Calculations with MACE-MPA-0 in MACE gave the Debye temperature, shear modulus and density of the 13 crystals that contain tin listed here. The calculations did not settle whether every crystal listed can be made. Some are known only on paper.

| crystal | structure | elastic Debye temperature (K) | shear modulus (GPa) | density (g/cm³) |
|---|---|---|---|---|
| RbK3Sn2I12 | P1 | 72.52 | 2.4 | 4.01 |
| Rb2SnBr6 | Fm-3m | 113.88 | 5.0 | 3.79 |
| LaSn2Pb | P4/mmm | 176.55 | 22.2 | 8.44 |
| GeSn2S3 | P-3m1 | 261.12 | 24.1 | 4.80 |
| Si7Ge8Sn | Cm | 352.94 | 37.4 | 4.14 |
| Y2SnPbO6 | R-3 | 353.09 | 44.4 | 6.24 |
| Hf2SnPb3O9 | P3m1 | 356.07 | 64.8 | 9.45 |
| ZrCo2Sn | Heusler | 357.98 | 63.1 | 8.86 |
| ZrSi3GeSnN8 | Pm | 440.40 | 42.3 | 4.44 |
| Hf4Cu3SnO12 | Im-3 | 468.03 | 87.5 | 8.48 |
| Si11Sn | P3m1 | 471.58 | 43.0 | 2.73 |
| WSnO4 | P4/mmm | 473.46 | 92.1 | 9.43 |
| Ge5SnN8 | I-4 | 535.76 | 79.0 | 5.68 |

At 9.45 g/cm³, Hf2SnPb3O9 showed the highest density of the table. Si11Sn showed the lowest density, at 2.73 g/cm³. A higher shear modulus generally went together with a higher density. Si11Sn and LaSn2Pb did not follow this tendency. Si11Sn had the higher shear modulus of the two (43.0 GPa against 22.2 GPa), but its density of 2.73 g/cm³ was lower than the 8.44 g/cm³ of LaSn2Pb. The 4 crystals that contain oxygen had a mean density of 8.40 g/cm³, the others one of 5.21 g/cm³.